**Computed maximum gap near the Fermi level and maximum atomic spin moment for point defects in crystals that contain silicon**

Here are 7 point defects in crystals that contain silicon. We calculated their maximum gap near the Fermi level and maximum atomic spin moment with mBJ, using VASP 6.6.1. One thing to know: the crystal structures came from an earlier relaxation with HSE06.

| crystal | crystal structure | defect | max. gap near the Fermi level (eV) | max. spin moment of an atom (μB) |
|---|---|---|---|---|
| Si3N4 | P6_3/m | Pd-doped, cell of 42 atoms | 3.32 | 0.8 |
| MgSiN2 | Pna2_1 | Ge-doped, cell of 32 atoms | 1.95 | 0.4 |
| SiO2 | I-42d | 25% Bi | 4.07 | 0.4 |
| CdSiP2 | I-42d | Mn-doped, cell of 40 atoms | 1.69 | 4.1 |
| Si3Sn3N8 | C2 | Sn vacancy (site 2 of 2), cell of 27 atoms | 1.90 | 0.6 |
| SiN2 | Pa-3 | Se-doped, cell of 24 atoms | 2.92 | 0.4 |
| Si5SnN8 | Pm | N vacancy (site 4 of 8), cell of 27 atoms | 1.14 | 0.2 |

Which crystal has the largest maximum atomic spin moment? That's Mn-doped CdSiP2, at 4.1 μB. The smallest belongs to the N vacancy in Si5SnN8, at 0.2 μB. The maximum atomic spin moment doesn't tell you much about the maximum gap near the Fermi level here. They aren't related in any clear way.